This table holds elastic constant C44, elastic constant C11 and mean nearest-neighbour distance for 14 crystals with the Heusler structure, all calculated in VASP at the PBEsol level.

| crystal | C44 (GPa) | C11 (GPa) | mean nearest-neighbour distance (Å) |
|---|---|---|---|
| Mn2ReSi | 129 | 440 | 2.47 |
| NiAg2Ru | 111 | 161 | 2.66 |
| LiGa2Co | 104 | 152 | 2.51 |
| MgInNi2 | 88 | 141 | 2.64 |
| Al2CoAg | 82 | 175 | 2.60 |
| ZrInNi2 | 78 | 213 | 2.70 |
| MgNi2Ge | 74 | 173 | 2.53 |
| CdAg2Au | 64 | 113 | 2.83 |
| Mg2CdAg | 50 | 71 | 2.91 |
| MgScAg2 | 49 | 105 | 2.88 |
| LiGa2Ag | 42 | 68 | 2.73 |
| NaAg2Sb | 40 | 61 | 2.96 |
| Ca2LiGa | 31 | 51 | 3.20 |
| CsNa2Sb | 7 | 39 | 3.46 |

Mean nearest-neighbour distance and elastic constant C44 tend to move in opposite directions: where mean nearest-neighbour distance is larger, elastic constant C44 is usually lower. NiAg2Ru and MgNi2Ge go against this tendency. NiAg2Ru has the larger mean nearest-neighbour distance (2.66 Å against 2.53 Å), yet its elastic constant C44 is higher: 111 GPa against 74 GPa. Mean nearest-neighbour distance is largest for CsNa2Sb, at 3.46 Å, and smallest for Mn2ReSi, at 2.47 Å.